Below are the electron affinity, surface energy relative to the bulk and H2 and minimum direct gap for 9 films with (010) faces. I obtained every value from PBEsol calculations run in GPAW.

```
crystal        crystal structure              film  electron affinity (eV)  surface energy against bulk and H2 (J/m²)  minimum direct gap (eV)
Si3Ge2Sn(010)               Imm2   8.1 Å, H-capped                   3.592                                       0.26                    0.807
Si3Sn(010)                  Fmm2  14.4 Å, H-capped                   3.934                                       0.31                    0.561
Si3GeSn2(010)               Imm2   8.3 Å, H-capped                   3.755                                       0.28                    0.635
Si2Sn(010)                  Imm2  12.3 Å, H-capped                   3.901                                       0.32                    0.527
Si3Ge(010)                    Cc   6.7 Å, H-capped                   3.702                                       0.18                    0.864
SiGe(010)                     Cm   7.9 Å, H-capped                   3.500                                       0.27                    1.059
SiGe4Sn(010)                Imm2   8.2 Å, H-capped                   3.571                                       0.34                    0.784
SiSn(010)                   Amm2  12.7 Å, H-capped                   3.626                                       0.36                    0.847
Si5Sn(010)                  Imm2  11.9 Å, H-capped                   3.767                                       0.19                    0.510
```

As far as these results go, there is no clear link between minimum direct gap and surface energy relative to the bulk and H2. Among these results, Si3Ge(010) has the lowest surface energy relative to the bulk and H2 (0.18 J/m²) and SiSn(010) the highest surface energy relative to the bulk and H2 (0.36 J/m²).